# Density and Fermi velocity in crystals that contain zinc

The density and Fermi velocity of 11 crystals that contain zinc were calculated with PBE in GPAW and are tabulated below.

| crystal | structure | density (g/cm³) | mean Fermi velocity (×10⁵ m/s) |
|---|---|---|---|
| Ti2ZnSi | Pmmm | 5.26 | 2.86 |
| Mg2ZnAg | Heusler | 5.06 | 12.46 |
| Ti2ZnPt | P4mm | 9.38 | 3.18 |
| ZnNiRuSn | P4mm | 9.73 | 5.00 |
| Zn2Bi | P6/mmm | 8.58 | 11.38 |
| ZnSiBiP | R3m | 5.51 | 5.04 |
| ZnCuO2 | P-4m2 | 5.52 | 1.89 |
| ZnSiBi2 | P3m1 | 6.67 | 4.05 |
| ZnHgBiBr | P3m1 | 6.54 | 3.46 |
| ZnAlGe | P4mm | 5.02 | 9.99 |
| ZnSnTe2 | R-3m | 6.54 | 7.08 |

Among these crystals the density is highest for ZnNiRuSn (9.73 g/cm³) and lowest for ZnAlGe (5.02 g/cm³). Here Fermi velocity gives no clear indication of density. The Fermi velocity of ZnNiRuSn (5.00 ×10⁵ m/s) is close to that of ZnSiBiP (5.04 ×10⁵ m/s), while the density is 9.73 g/cm³ and 5.51 g/cm³ respectively.